For 10 phosphorus-doped crystals, the change in volume per atom and substitution energy were calculated with PBEsol using VASP 6.6.1. The results are collected in the following table.

```
crystal      crystal structure                                                             defect  change in volume (%)  substitution energy (eV)
NaNO2                     Imm2                                          P-doped, cell of 32 atoms                   3.5                     3.784
Ba2Bi2Se3O2               C2/m                                          P-doped, cell of 27 atoms                  −0.9                     2.314
Cd2SeS                    P3m1                                          P-doped, cell of 36 atoms                  −0.8                     2.054
NaS                   P6_3/mmc  P-doped, +1% biaxial strain in the (0001) plane, cell of 32 atoms                   0.2                     1.782
CdSn2Te2Se                P3m1                                          P-doped, cell of 24 atoms                  −1.7                     1.153
Hg4Te3S                  P-43m                                          P-doped, cell of 32 atoms                  −2.4                     0.833
Al2InAs3                  C222                                          P-doped, cell of 24 atoms                  −0.9                    −0.163
AlB2Sb2As                 P3m1                                          P-doped, cell of 24 atoms                  −1.0                    −0.554
MgNi3C                   Pm-3m                                          P-doped, cell of 40 atoms                   3.5                    −0.716
In4CN3                   Pm-3m                                          P-doped, cell of 32 atoms                   3.2                    −1.547
```

The mean change in volume per atom is −1.1 % among the 3 crystals that contain selenium and 0.9 % among those that do not. For these crystals, knowing the change in volume per atom gives little indication of the substitution energy. The defect energies are for neutral defects, with atoms exchanged against the pure elements.